Table of work function and density of states near the Fermi level for films that contain nickel

This table holds calculated work function and density of states near the Fermi level for 10 films that contain nickel. The method is PBE, the program GPAW 26.7.0.

```
crystal             crystal structure                     film  work function (eV)  DOS within 0.2 eV of the Fermi level (states/eV per atom)
Co5Ni2(001)                         –  12 Å, Ni at the surface               4.787                                                      1.267
ZrNi(001)                        Cmcm                    6.1 Å               3.821                                                      1.109
Al2Ni5Ru3(110)                      –   9 Å, Al at the surface               4.408                                                      1.033
TiNi(100)                           –   8 Å, Ti at the surface               3.172                                                      1.003
Ni2WMo2(100)                     C2/m                   11.9 Å               4.237                                                      0.904
NiCuTe2(10-10)                      –   7 Å, Te at the surface               4.700                                                      0.851
CoNiPt2Si2(11-20)                 R3m                    7.7 Å               4.995                                                      0.700
Ti3Ni2IrGe6(110)                    –  10 Å, Ir at the surface               4.504                                                      0.638
Ni2Pd2Si2GeSn(010)                  –  12 Å, Sn at the surface               4.390                                                      0.492
Ni2SiGe(001)                   P2_1/m                   17.3 Å               4.430                                                      0.365
```

In this table, work function and density of states near the Fermi level show no clear relation. For the 3 crystals that contain germanium, the mean density of states near the Fermi level is 0.498 states/eV per atom. For the rest it is 0.981 states/eV per atom.